# Calculated lattice parameter c and Young's modulus of crystals of the CdI2 type

The table lists the lattice parameter c and Young's modulus of 12 crystals of the CdI2 type, calculated with rVV10 in the unnamed code.

```
crystal  c (Å)  Young's modulus (GPa)
SiO2      4.56                    137
PtSe2     5.15                     79
TaSe2     6.33                     68
MoSe2     6.55                     68
SiSe2     6.13                     60
HfSe2     6.20                     57
MoTe2     7.17                     54
SnSe2     6.05                     43
VCl2      5.59                     40
MgCl2     5.79                     34
GeSe2     5.91                     33
GeCl2     5.79                     27
```

Of all entries, SiO2 has the highest Young's modulus, at 137 GPa. GeCl2 has the lowest, at 27 GPa. Sorting by Young's modulus gives no consistent order in lattice parameter c.